# Maximum zone-centre phonon frequency without LO shift and basal-plane lattice thermal conductivity at 300 K of crystals of four elements

The table below lists the maximum zone-centre phonon frequency without LO shift and basal-plane lattice thermal conductivity at 300 K of 14 crystals of four elements, all calculated with r2SCAN in the unnamed plane-wave code.

| crystal | structure | max. phonon at Γ, no LO shift (cm⁻¹) | basal-plane lattice thermal conductivity at 300 K (W/(m K)) |
|---|---|---|---|
| Zn3Be2SeS4 | I-4m2 | 593.44 | 26.4 |
| AlGaInN3 | P3m1 | 775.20 | 93.8 |
| CdAg2SiTe4 | I-42m | 345.89 | 1.2 |
| ZnCu2GeSe4 | I-4 | 255.75 | 6.2 |
| Ga3In2As2P3 | R3m | 368.57 | 22.9 |
| Cu2HgGeTe4 | I-42m | 221.34 | 2.9 |
| In5SbAs3P | R3m | 307.33 | 13.9 |
| Al4CdAs4Te | R3m | 372.34 | 16.3 |
| Zr2SiGeO8 | I-4 | 858.14 | 13.5 |
| In3SbAsP | P3m1 | 301.70 | 13.4 |
| Zn2GaCuS4 | I-42m | 354.07 | 15.4 |
| Cu2AgAsSe4 | I-42m | 239.04 | 1.2 |
| AlGaBiP | P3m1 | 361.37 | 19.9 |
| AlGaInAs3 | P3m1 | 365.48 | 23.8 |

A nearly equal basal-plane lattice thermal conductivity at 300 K did not mean a similar maximum zone-centre phonon frequency without LO shift: Zr2SiGeO8 (13.5 W/(m K)) and In3SbAsP (13.4 W/(m K)) gave a maximum zone-centre phonon frequency without LO shift of 858.14 cm⁻¹ and 301.70 cm⁻¹, respectively. The basal-plane lattice thermal conductivity at 300 K and the maximum zone-centre phonon frequency without LO shift mostly rose together: crystals with a higher basal-plane lattice thermal conductivity at 300 K generally showed a higher maximum zone-centre phonon frequency without LO shift. Against this tendency, AlGaInAs3 had a higher basal-plane lattice thermal conductivity at 300 K than Zr2SiGeO8 (23.8 W/(m K) against 13.5 W/(m K)) but a maximum zone-centre phonon frequency without LO shift that was lower (365.48 cm⁻¹ against 858.14 cm⁻¹). Likewise, CdAg2SiTe4 had a maximum zone-centre phonon frequency without LO shift of 345.89 cm⁻¹ while ZnCu2GeSe4 had one of 255.75 cm⁻¹, which was lower, even though ZnCu2GeSe4 had the higher basal-plane lattice thermal conductivity at 300 K (6.2 W/(m K) against 1.2 W/(m K)). Averaged over the 4 crystals that contain aluminium, the basal-plane lattice thermal conductivity at 300 K was 38.5 W/(m K). For the other crystals, the mean was 11.7 W/(m K). We did not determine whether every crystal in the list can be made. Some of them exist only on paper, and calculations of this kind do not decide the question.